**Maximum shift of a host atom and outward shift of the neighbours in point defects in crystals that contain oxygen**

The table lists the maximum shift of a host atom and outward shift of the neighbours of 18 point defects in crystals that contain oxygen. All values were calculated with MACE-MPA-0 in MACE 0.3.16.

| crystal | crystal structure | defect | max. shift of a host atom (Å) | mean outward shift of neighbours (Å) |
|---|---|---|---|---|
| Ir3RuO8 | Immm | Ru-on-Ir antisite (site 2 of 2), cell of 24 atoms | 0.009 | 0.0 |
| Mg6CdFeO8 | P4/mmm | O vacancy (next to 6 Mg), cell of 31 atoms | 0.061 | 0.0 |
| BaSrZrTiO6 | F-43m | Zr-on-Ba antisite, cell of 40 atoms | 0.121 | −0.1 |
| ZrTiPb2O6 | Imm2 | Zr-on-Ti antisite, cell of 40 atoms | 0.133 | 0.1 |
| GeSn3O8 | C2/m | Ge-on-Sn antisite (site 1 of 2), cell of 36 atoms | 0.140 | −0.1 |
| Li2MgMn3O8 | R-3m | Li vacancy, cell of 27 atoms | 0.141 | 0.0 |
| ScAlMgO4 | R3m | Al-on-Sc antisite, cell of 28 atoms | 0.158 | −0.1 |
| TiSiO4 | F-43m | Si-on-Ti antisite, cell of 24 atoms | 0.164 | −0.2 |
| BeO | P4_2/mnm | O vacancy, cell of 31 atoms | 0.225 | 0.2 |
| Sr4SnO6 | R-3c | Sr vacancy (6-fold site), cell of 43 atoms | 0.249 | 0.1 |
| Cs2HgO2 | I4/mmm | Cs vacancy, −2% biaxial strain in the (001) plane, cell of 24 atoms | 0.260 | 0.2 |
| Ru3WO8 | Pmmm | Ru vacancy (site 1 of 3), cell of 23 atoms | 0.309 | 0.2 |
| LaFeBi2O6 | R3 | Fe-on-Bi antisite (site 1 of 2), cell of 30 atoms | 0.309 | −0.2 |
| WMoO6 | P4cc | W vacancy, cell of 31 atoms | 0.320 | 0.0 |
| ZrHf3O8 | P-4m2 | Hf vacancy (site 2 of 2), cell of 47 atoms | 0.362 | 0.4 |
| TiIr2WO8 | Cmm2 | O vacancy (site 2 of 4), cell of 23 atoms | 0.428 | −0.3 |
| Ba2SrWO6 | R-3 | W-on-Ba antisite, cell of 30 atoms | 0.667 | −0.2 |
| WO2F2 | – | O vacancy, sheet, cell of 19 atoms | 2.338 | 0.1 |

The outward shift of the neighbours and the maximum shift of a host atom appear unrelated in this table. The maximum shift of a host atom is largest for the O vacancy in WO2F2, at 2.338 Å. It is smallest for the Ru-on-Ir antisite in Ir3RuO8, at 0.009 Å.